Below are 9 films with (001) faces that contain oxygen with their band gap, surface energy, electron affinity and ionisation energy. Every value comes from a PBEsol calculation in GPAW 26.7.0.

```
crystal         crystal structure    film  band gap (eV)  surface energy (J/m²)  electron affinity (eV)  ionisation energy (eV)
TaInO4(001)                  P2/c  10.3 Å            2.8                  1.432                    4.02                     6.8
YNbO4(001)                   P2/c  13.1 Å            3.3                  1.033                    3.89                     7.2
CsSbO2(001)                  C2/c   7.1 Å            2.5                  0.271                    1.93                     4.4
TaNO(001)                  P2_1/c   7.7 Å            1.8                  1.891                    5.13                     7.0
BaLa2ZrO6(001)             P2_1/c  12.0 Å            2.7                  0.626                    1.57                     4.2
AgAsO2(001)                    C2  12.6 Å            2.2                  0.329                    2.95                     5.2
SiGeO4(001)                    C2  12.7 Å            2.9                  1.360                    5.32                     8.2
CdSnO3(001)                  C2/m  21.1 Å            0.9                  0.988                    6.13                     7.0
SiO2(001)                P4_12_12   5.2 Å            3.3                  2.044                    4.63                     7.9
```

The highest surface energy belongs to SiO2(001) (2.044 J/m²), the lowest surface energy to CsSbO2(001) (0.271 J/m²). There is a tendency for the surface energy to be higher in crystals whose ionisation energy is higher. YNbO4(001) and TaInO4(001) go against the tendency. With 7.2 eV against 6.8 eV, the ionisation energy of YNbO4(001) is higher, while its surface energy, 1.033 J/m², is lower than that of TaInO4(001), 1.432 J/m². Another exception: SiGeO4(001) has a higher ionisation energy than TaNO(001) (8.2 eV against 7.0 eV), yet its surface energy is lower, 1.360 J/m² compared with 1.891 J/m².